Formation energy, maximum zone-centre phonon frequency without LO shift and minimum direct gap: values for crystals that contain titanium

Calculations with PBEsol in VASP 6.6.1 supplied the formation energy, maximum zone-centre phonon frequency without LO shift and minimum direct gap shown below for 7 crystals that contain titanium. Unlike the other columns, the mean atomic mass comes from the formula rather than from the calculations.

```
crystal     structure  formation energy (eV/atom)  max. phonon at Γ, no LO shift (cm⁻¹)  minimum direct gap (eV)  mean atomic mass (u)
TiSi3Ge4        P-43m                        0.24                                 359.6                     0.53                  52.8
Cs4TiSe4        P-43m                       -1.21                                 328.5                     2.18                  99.5
TiSn2O6            C2                       -2.10                                 823.1                     2.98                  42.4
Mg2ZrTiO6        P4mm                       -2.86                                 814.5                     3.10                  28.4
LaTiAlSnO6      F-43m                       -2.88                                 803.7                     2.08                  42.8
TiO2         P6_3/mmc                       -3.05                                1002.5                     3.30                  26.6
BaSrHfTiO6      F-43m                       -3.36                                 814.7                     2.43                  54.7
```

- A larger minimum direct gap generally goes with a higher maximum zone-centre phonon frequency without LO shift in this table, with some exceptions.
- The tendency does not hold for Cs4TiSe4 and TiSi3Ge4. With a minimum direct gap of 2.18 eV, Cs4TiSe4 exceeds TiSi3Ge4 (0.53 eV), while its maximum zone-centre phonon frequency without LO shift of 328.5 cm⁻¹ is lower than the 359.6 cm⁻¹ of TiSi3Ge4.
- No crystal in the table exceeds the maximum zone-centre phonon frequency without LO shift of TiO2, which is 1002.5 cm⁻¹, and none falls below that of Cs4TiSe4, which is 328.5 cm⁻¹.